**Films that contain oxygen: surface energy, band gap and ionisation energy**

We calculated the surface energy, band gap and ionisation energy of 6 films that contain oxygen with PBEsol, using VASP, and collected the results in the table.

```
crystal         crystal structure    film  surface energy (J/m²)  band gap (eV)  ionisation energy (eV)
HfTiO4(110)              I4_1/amd   4.8 Å                  1.026          3.161                   7.595
ZrTiO4(001)                I4_1/a  10.4 Å                  1.056          3.038                   7.403
LaYO3(11-20)                 P3m1   3.8 Å                  1.026          2.944                   4.435
LaNbSi2O8(100)              I-4m2   6.9 Å                  0.489          2.596                   7.213
YGaO3(001)                   C2/m  12.0 Å                  1.566          1.824                   6.576
Cs2O(001)                    Pnnm  10.5 Å                  0.276          0.346                   1.668
```

As a rule, the larger the band gap, the higher the ionisation energy, though not without exceptions. Not every pair follows this. For LaYO3(11-20) and LaNbSi2O8(100) the band gap is 2.944 eV and 2.596 eV, and the ionisation energy is 4.435 eV and 7.213 eV, so LaYO3(11-20) has the larger band gap but the lower ionisation energy. The largest band gap in the table belongs to HfTiO4(110) (3.161 eV), the smallest to Cs2O(001) (0.346 eV).